The following table reports calculated effective hole mass, volume per atom and effective electron mass for 11 crystals of space group P-3m1. The calculations were made with PBE, and VASP 6.6.1 was used throughout.

| crystal | hole mass (mₑ) | volume per atom (Å³) | electron mass (mₑ) |
|---|---|---|---|
| ScInCu2O4 | 2.897 | 13.7 | 0.48 |
| HfSnO4 | 1.719 | 30.0 | 0.46 |
| YSc2BiO6 | 1.653 | 14.4 | 0.48 |
| Ca2PbCl6 | 1.329 | 26.8 | 0.88 |
| K3I2Br | 1.320 | 43.4 | 0.36 |
| LuScGa2O6 | 1.114 | 11.8 | 0.34 |
| Li2ScAlO4 | 1.087 | 11.4 | 0.47 |
| NaLiV2O4 | 0.944 | 9.0 | 1.31 |
| Na3I2Br | 0.885 | 32.1 | 0.30 |
| LaY2Al3O9 | 0.820 | 10.5 | 0.51 |
| ZrHf2O6 | 0.720 | 11.0 | 1.06 |

Taken as a whole, the table shows a smaller effective electron mass for crystals whose volume per atom is larger. The tendency does not hold for Ca2PbCl6 and Li2ScAlO4. With a volume per atom of 26.8 Å³, Ca2PbCl6 lies above Li2ScAlO4 at 11.4 Å³, yet the effective electron mass of Ca2PbCl6 is larger, with 0.88 mₑ against 0.47 mₑ. Another departure concerns HfSnO4 and LuScGa2O6. Although HfSnO4 possesses the larger volume per atom of the two, 30.0 Å³ as opposed to 11.8 Å³, its effective electron mass of 0.46 mₑ is larger than that of LuScGa2O6, which is 0.34 mₑ.

With PBE, volumes tend to come out slightly too large. The densities are correspondingly somewhat too low.